## Computed band gaps in crystals of space group Pmn2_1

For this exercise I calculated the band gaps of 12 crystals of space group Pmn2_1 with PBE, running VASP, and collected the results in the table below. Unlike the other columns, the mean atomic mass needs no calculation beyond the formula.

```
crystal     mean atomic mass (u)  band gap (eV)
Be3CdTe4                      81            1.8
Ga3SbSe4                      81            0.0
AlIn3Sb2N2                    80            0.0
Zn3BeSe4                      65            1.8
MgZn3Se3S                     61            1.7
GeSn2O3                       60            0.9
Be3CdSe4                      57            2.5
Be3Se4                        49            1.3
Al4BSbP2                      38            0.0
Be3CdS4                       33            3.2
Si3C                          24            0.0
SiC                           20            1.2
```

Mean atomic mass does not follow band gap here in any way I can make out. The 3 crystals that contain cadmium have a mean band gap of 2.5 eV. For the others the mean is 0.8 eV.